Calculations with PET-OMAD-S in UPET 0.3.1 were carried out for 14 crystals of space group Cmmm. The table gives the resulting volume per atom and minimum optical phonon frequency. The column for mean atomic mass requires no calculation of the kind described above. It is determined by the formula.

```
crystal     mean atomic mass (u)  volume per atom (Å³)  min. optical phonon at Γ (cm⁻¹)
TiW                        115.9                15.621                              132
TiTa2NbRu4                 113.4                15.132                               44
Ta3WSe8                    113.2                22.078                              -80
HfSiSe4                     87.1                22.814                              -56
W2Se3O3                     81.6                20.229                              -29
SrHfCu8Ge2                  76.6                14.501                               56
Na3BiSe4                    74.2                25.117                               45
Ta2O5                       63.1                13.776                               19
W3N8                        60.3                12.041                             -239
RhIrO4                      59.9                10.397                              136
NbMo3N4                     54.6                10.016                             -322
VWO4                        49.8                10.268                              141
ZrTiO4                      33.8                11.498                             -176
Sc3AlN4                     27.2                10.483                              180
```

Sc3AlN4 shows the highest minimum optical phonon frequency, 180 cm⁻¹, whereas NbMo3N4 shows the lowest, -322 cm⁻¹. Comparing the volume per atom with the minimum optical phonon frequency across the table reveals no clear pattern. The 3 crystals that contain nitrogen have a mean minimum optical phonon frequency of -127 cm⁻¹, the remaining ones a mean of 21 cm⁻¹. For clarity: imaginary phonon frequencies are recorded in the table as negative numbers. A structure with such frequencies is not stable in the form considered.